## Table of minimum direct gaps for crystals of space group F-43m that contain oxygen

I ran rSCAN calculations in VASP 6.6.1 for 7 crystals of space group F-43m that contain oxygen, and the table gives their minimum direct gaps. Before these calculations, I relaxed the crystal structures with PBEsol. The mean atomic mass column is derived from the formulas, not from the calculations.

```
crystal     mean atomic mass (u)  minimum direct gap (eV)
CaTaVO6                     40.9                     0.94
BaZrTiSnO6                  49.1                     2.81
CaZrSnPbO6                  55.3                     3.81
BaMgZrTiO6                  39.7                     2.18
CaTaSbO6                    48.8                     3.74
CaHfSnPbO6                  64.0                     3.89
CaTiSnPbO6                  51.0                     3.53
```

The minimum direct gap and the mean atomic mass tend to move together in this set: crystals with a larger minimum direct gap usually have a higher mean atomic mass. Against this trend, BaMgZrTiO6 has a mean atomic mass of 39.7 u, which is lower than the 40.9 u of CaTaVO6, although its minimum direct gap of 2.18 eV is larger than the 0.94 eV of CaTaVO6. The largest minimum direct gap in the table belongs to CaHfSnPbO6 (3.89 eV), the smallest to CaTaVO6 (0.94 eV). Along CaTiSnPbO6 3.53 eV, CaZrSnPbO6 3.81 eV, CaHfSnPbO6 3.89 eV, where one element moves down its group, the minimum direct gap rises step by step.